**Table of lattice parameter c, formation energy and volume per atom for crystals of space group C2/m that contain boron**

We calculate the lattice parameter c, formation energy and volume per atom of 13 crystals of space group C2/m that contain boron with PBEsol in Quantum ESPRESSO 7.5, and the table below gives the results.

<table>
<tr><th>crystal</th><th>c (Å)</th><th>formation energy (eV/atom)</th><th>volume per atom (Å³)</th></tr>
<tr><td>La4B2N5</td><td>9.10</td><td>-1.4529</td><td>14.574</td></tr>
<tr><td>Ti2Ta4NbVB8</td><td>6.37</td><td>-0.5744</td><td>11.433</td></tr>
<tr><td>CrMoB8</td><td>7.40</td><td>-0.2600</td><td>7.851</td></tr>
<tr><td>FeNiW4B4</td><td>8.39</td><td>-0.4939</td><td>10.139</td></tr>
<tr><td>CrFeB8</td><td>7.05</td><td>-0.2759</td><td>7.223</td></tr>
<tr><td>Ta6WB7</td><td>7.18</td><td>-0.6167</td><td>11.686</td></tr>
<tr><td>FeNiMo4B4</td><td>8.38</td><td>-0.5353</td><td>10.060</td></tr>
<tr><td>CrNiB8</td><td>7.05</td><td>-0.0413</td><td>7.480</td></tr>
<tr><td>Zr6B5C</td><td>5.92</td><td>-0.5024</td><td>14.059</td></tr>
<tr><td>Mn4FeNiB4</td><td>7.77</td><td>-0.3756</td><td>8.532</td></tr>
<tr><td>Mg2MnB6</td><td>6.18</td><td>-0.1492</td><td>8.716</td></tr>
<tr><td>Ba2CaB2O6</td><td>6.60</td><td>-2.9407</td><td>13.633</td></tr>
<tr><td>MnCrB8</td><td>7.13</td><td>-0.3326</td><td>7.234</td></tr>
</table>

Ba2CaB2O6 gives the lowest formation energy we find in this table, -2.9407 eV/atom, while CrNiB8 gives the highest formation energy, -0.0413 eV/atom. The volume per atom tends to fall as the formation energy rises: where the formation energy is higher, the volume per atom is mostly smaller. Mg2MnB6 and MnCrB8 go against this tendency: Mg2MnB6 has the higher formation energy (-0.1492 eV/atom against -0.3326 eV/atom), yet its volume per atom is larger, 8.716 Å³ against 7.234 Å³. The comparison of CrNiB8 with CrFeB8 gives a further exception. Although CrNiB8 has the higher formation energy, with -0.0413 eV/atom against -0.2759 eV/atom, its volume per atom (7.480 Å³) is larger than the value for CrFeB8 (7.223 Å³). A close match in formation energy (-0.4939 eV/atom for FeNiW4B4, -0.5024 eV/atom for Zr6B5C) does not carry over to the volume per atom, which is 10.139 Å³ for FeNiW4B4 and 14.059 Å³ for Zr6B5C.